# Crystals of space group Pmc2_1 that contain nitrogen: volume per atom and density

The table lists the volume per atom and density of 10 crystals of space group Pmc2_1 that contain nitrogen, calculated with SevenNet-l3i5 in SevenNet.

| crystal | volume per atom (Å³) | density (g/cm³) |
|---|---|---|
| WMoN2 | 10.36 | 12.3 |
| GaInN2 | 13.78 | 6.4 |
| ZnSnN2 | 13.93 | 6.3 |
| In2PN | 20.54 | 5.5 |
| YGaN2 | 14.88 | 5.2 |
| GaAlN2 | 11.17 | 4.6 |
| ScGaN2 | 13.19 | 4.5 |
| AlGaPN | 15.21 | 3.9 |
| ScAlN2 | 12.39 | 3.3 |
| B2PN | 8.37 | 3.3 |

With 20.54 Å³, In2PN has the largest volume per atom of all entries, whereas the volume per atom of B2PN, 8.37 Å³, is the smallest. The volume per atom shows no systematic dependence on the density for these crystals. The relation used here is that density is mean atomic mass divided by volume per atom. The factor 1.6605 converts from u/Å³ to g/cm³.